Below we give the minimum direct gaps for 13 crystals that contain bismuth, as calculated with r2SCAN+rVV10 in VASP. We relax all crystal structures with rev-vdW-DF2 before these calculations. We obtain the mean atomic mass from the chemical formula, not from the calculations.

```
crystal      structure  mean atomic mass (u)  minimum direct gap (eV)
GeBi4Te7         P-3m1                 150.1                    0.611
GeSnBi4Te8        C2/m                 146.3                    0.599
Ge2Bi2Te5          R3m                 133.5                    0.378
Ge2BiSb3Te8         Pm                 124.3                    0.254
Ge2Bi2Te4S         R3m                 122.9                    0.965
YbGeBiCl           R3m                 122.5                    0.851
Cd2Bi2Se5        P-3m1                 115.3                    0.642
GeBi2Sb2Se7      P-3m1                 107.2                    0.257
Bi2SO2             R3m                  96.4                    1.760
AgBiS2            P3m1                  95.2                    1.837
AgBiSCl2          Cmcm                  84.0                    1.336
MnBiS3            C2/m                  72.0                    0.817
AlBiO3            P4mm                  56.8                    2.871
```

AlBiO3 has the largest minimum direct gap in the table (2.871 eV), and Ge2BiSb3Te8 has the smallest minimum direct gap (0.254 eV). The mean atomic mass and the minimum direct gap run in opposite directions: where the mean atomic mass is higher, the minimum direct gap is usually smaller. The trend does not hold for GeBi4Te7 and Ge2BiSb3Te8. Although the mean atomic mass of GeBi4Te7 is higher (150.1 u against 124.3 u), its minimum direct gap is larger (0.611 eV against 0.254 eV).